The density and volume per atom of crystals of space group Pmmm

Using MACE, the density and volume per atom of 11 crystals of space group Pmmm were calculated with MACE-MPA-0. The results are set out in the table below. The mean atomic mass needs no calculation of this kind, since it follows from the formula alone.

| crystal | mean atomic mass (u) | density (g/cm³) | volume per atom (Å³) |
|---|---|---|---|
| CoIr3 | 158.90 | 19.243 | 13.7 |
| Zn3Pt3Si2 | 104.69 | 12.198 | 14.3 |
| HfIr2WO8 | 72.90 | 10.228 | 11.8 |
| Ni5Cu4Pd3Sn4 | 83.86 | 9.731 | 14.3 |
| TiCoRuMo | 75.95 | 9.004 | 14.0 |
| Zn2Pb2Te3Se | 125.87 | 7.198 | 29.0 |
| TiTaNb2O8 | 45.22 | 6.311 | 11.9 |
| YSc2InN4 | 43.71 | 5.717 | 12.7 |
| Nb3VO8 | 38.14 | 5.272 | 12.0 |
| BaCaTiNbO6 | 41.42 | 5.242 | 13.1 |
| TiNbAl2 | 48.68 | 4.917 | 16.4 |

Of all the crystals listed, CoIr3 has the highest density (19.243 g/cm³) and TiNbAl2 the lowest (4.917 g/cm³). By and large, density and mean atomic mass rise together in this table, with a higher density usually meaning a higher mean atomic mass.

The tendency has exceptions. One is HfIr2WO8, which has a higher density than Zn2Pb2Te3Se (10.228 g/cm³ against 7.198 g/cm³) but a mean atomic mass of 72.90 u, lower than the 125.87 u of Zn2Pb2Te3Se. Zn2Pb2Te3Se falls below HfIr2WO8 in density despite its heavier atoms, because its volume per atom of 29.0 Å³ exceeds that of HfIr2WO8, 11.8 Å³, and density is the ratio of mean atomic mass to volume per atom. Averaged over the 4 crystals that contain niobium, the density is 5.436 g/cm³. Over the remaining crystals it is 10.474 g/cm³.